Computed ionisation energy, electron affinity and band gap of films that contain silver

HSE06@PBE calculations in GPAW supplied the ionisation energy, electron affinity and band gap of the 14 films that contain silver in the following table. Before these calculations, all structures were relaxed with PBE.

| crystal | crystal structure | film | ionisation energy (eV) | electron affinity (eV) | band gap (eV) |
|---|---|---|---|---|---|
| Li2AgSb(100) | Cmcm | 12.1 Å | 3.64 | 2.91 | 0.7 |
| TlAgSe(010) | Pnma | 4.7 Å | 4.57 | 2.82 | 1.8 |
| BaAg2S2(10-11) | P-3m1 | 13.5 Å | 5.61 | 3.67 | 1.9 |
| AgInTe2(110) | I-42d | 7.0 Å | 5.74 | 4.03 | 1.7 |
| BaAg2SnSe4(010) | I222 | 7.7 Å | 6.33 | 3.90 | 2.4 |
| GaAgSe2(110) | I-42d | 8.6 Å | 6.40 | 4.18 | 2.2 |
| AlAgO2(11-20) | R-3m | 5.8 Å | 6.43 | 3.67 | 2.8 |
| Ag2GeS3(010) | Cmc2_1 | 7.0 Å | 6.58 | 4.21 | 2.4 |
| CsAgCl2(001) | Cmcm | 11.6 Å | 6.66 | 2.46 | 4.2 |
| AgCl(001) | rock salt | 11.2 Å | 6.79 | 4.20 | 2.6 |
| Ag2SO4(001) | Fddd | 15.3 Å | 7.43 | 4.51 | 2.9 |
| NaAgCl2(110) | – | 8 Å, Ag at the surface | 7.76 | 4.03 | 3.7 |
| Ag2O3(010) | Fdd2 | 13.0 Å | 7.87 | 6.68 | 1.2 |
| AgIO4(110) | I-42m | 14.7 Å | 7.98 | 6.01 | 2.0 |

The highest ionisation energy belongs to AgIO4(110) (7.98 eV) and the lowest to Li2AgSb(100) (3.64 eV). On the whole, the ionisation energy is higher where the electron affinity is larger. The tendency fails for AgInTe2(110) relative to CsAgCl2(001): the electron affinity is larger for AgInTe2(110) (4.03 eV, as against 2.46 eV), whereas the ionisation energy is lower (5.74 eV, as against 6.66 eV). Ag2GeS3(010) and NaAgCl2(110) likewise depart from the tendency. With 4.21 eV against 4.03 eV, Ag2GeS3(010) has the larger electron affinity, but its ionisation energy (6.58 eV) is lower than that of NaAgCl2(110) (7.76 eV). For the 4 crystals that contain oxygen, the mean ionisation energy comes to 7.43 eV. The remaining crystals average 6.01 eV.